### Maximum atomic spin moment and gap between filled and empty levels across point defects in crystals that contain scandium

For 8 point defects in crystals that contain scandium, the maximum atomic spin moment and gap between filled and empty levels were calculated with PBE using SIESTA 5.4.2, and the results are collected below. Each crystal structure had first been relaxed with r2SCAN, and these calculations build on that.

```
crystal    crystal structure                             defect  max. spin moment of an atom (μB)  gap between filled and empty levels (eV)
LaScSi2O7                 C2       Si vacancy, cell of 32 atoms                             0.936                                     0.817
ScAlN2                    Cm         Ti-doped, cell of 24 atoms                             0.518                                     0.141
ScInSi2O7                 C2       Si vacancy, cell of 32 atoms                             1.027                                     0.047
ScInCdO4                 R3m       Cd vacancy, cell of 48 atoms                             0.464                                     0.015
Y3ScO6                    R3         Ba-doped, cell of 30 atoms                             0.219                                     0.000
ScAlO3                  Pnma                             25% Hf                             0.290                                     0.000
KMgScN2                P-4m2       Mg vacancy, cell of 39 atoms                             0.304                                     0.000
YScSi2O7                  C2  Li interstitial, cell of 34 atoms                             0.445                                     0.000
```

- On average, the gap between filled and empty levels comes to 0.288 eV for the 3 crystals that contain silicon and to 0.031 eV for the remaining ones.
- As a rule, the maximum atomic spin moment and the gap between filled and empty levels go up together here, though not in every case.
- The Si vacancy in ScInSi2O7 does not fit this tendency. Its maximum atomic spin moment is larger than that of the Si vacancy in LaScSi2O7 (1.027 μB against 0.936 μB), yet its gap between filled and empty levels is smaller (0.047 eV against 0.817 eV).